**Density, volume per atom and formation energy of crystals that contain lutetium**

This file holds density, volume per atom and formation energy for 10 crystals that contain lutetium. The values come from MACE-MPA-0 calculations run in MACE 0.3.16.

\begin{tabular}{lrrrr}
\hline
crystal & structure & density (g/cm³) & volume per atom (Å³) & formation energy (eV/atom) \\
\hline
LuAu4 & I4/m & 16.9 & 18.948 & -0.5847 \\
La2LuScO6 & Pm & 6.0 & 16.551 & -3.6397 \\
LuAlNiRe & F-43m & 11.9 & 15.653 & -0.1037 \\
La3LuO6 & P3m1 & 7.3 & 15.565 & -3.5933 \\
LaLuSc2O6 & P-3m1 & 5.8 & 14.187 & -3.6635 \\
LuY3Al2O9 & P31m & 5.5 & 12.886 & -3.3951 \\
SrLuGaO4 & I4mm & 7.5 & 12.597 & -2.7910 \\
LuSc2InN4 & P2/m & 7.4 & 12.182 & -1.4038 \\
LaLuAl2O6 & R32 & 7.2 & 10.636 & -3.4403 \\
LuTiAl2O6 & P4/mmm & 6.4 & 9.746 & -2.8397 \\
\hline
\end{tabular}

Crystals with a higher formation energy mostly have a higher density as well. There are exceptions. One exception is LuY3Al2O9. It has a higher formation energy than La2LuScO6 (−3.3951 eV/atom against −3.6397 eV/atom), but its density is lower (5.5 g/cm³ against 6.0 g/cm³). LuTiAl2O6 and La3LuO6 are another exception. LuTiAl2O6 has the higher formation energy (−2.8397 eV/atom against −3.5933 eV/atom), but its density is lower: 6.4 g/cm³ against 7.3 g/cm³. Mean density: 6.5 g/cm³ for the 7 crystals that contain oxygen, 12.1 g/cm³ for the others.